This table covers 11 films that contain lead. Listed are minimum direct gap and ionisation energy, calculated at the PBE level with CP2K.

\begin{tabular}{lrrrr}
\hline
crystal & crystal structure & film & minimum direct gap (eV) & ionisation energy (eV) \\
\hline
Pb3Se2S(001) & Immm & 19.6 Å & 0.295 & 4.44 \\
Ba2PbO4(001) & I4/mmm & 13.4 Å & 1.231 & 3.90 \\
GePb4C3(11-20) & P3m1 & 7.9 Å & 0.259 & 4.45 \\
SnPbSeS(11-20) & R3m & 4.3 Å & 1.548 & 4.75 \\
SnPb4S5(100) & I4/mmm & 4.2 Å & 1.685 & 4.80 \\
SnPb4Te2Se3(11-20) & R3m & 6.7 Å & 0.641 & 4.52 \\
CdPbTe2(11-20) & R-3m & 4.5 Å & 1.506 & 4.93 \\
Ca3Pb2Br10(001) & – & 11 Å, Pb at the surface & 3.123 & 6.20 \\
PbSe(001) & rock salt & 18.3 Å & 0.906 & 4.55 \\
YPbPSe(110) & P4/mmm & 5.9 Å & 0.914 & 3.59 \\
PbSbBrO2(100) & I4mm & 5.9 Å & 1.340 & 5.24 \\
\hline
\end{tabular}

The largest minimum direct gap in the table belongs to Ca3Pb2Br10(001) at 3.123 eV, the smallest to GePb4C3(11-20) at 0.259 eV. Crystals with a higher ionisation energy mostly have a larger minimum direct gap as well. The tendency does not hold for GePb4C3(11-20) and YPbPSe(110). With ionisation energy values of 4.45 eV and 3.59 eV, the minimum direct gap of GePb4C3(11-20) is smaller: 0.259 eV against 0.914 eV.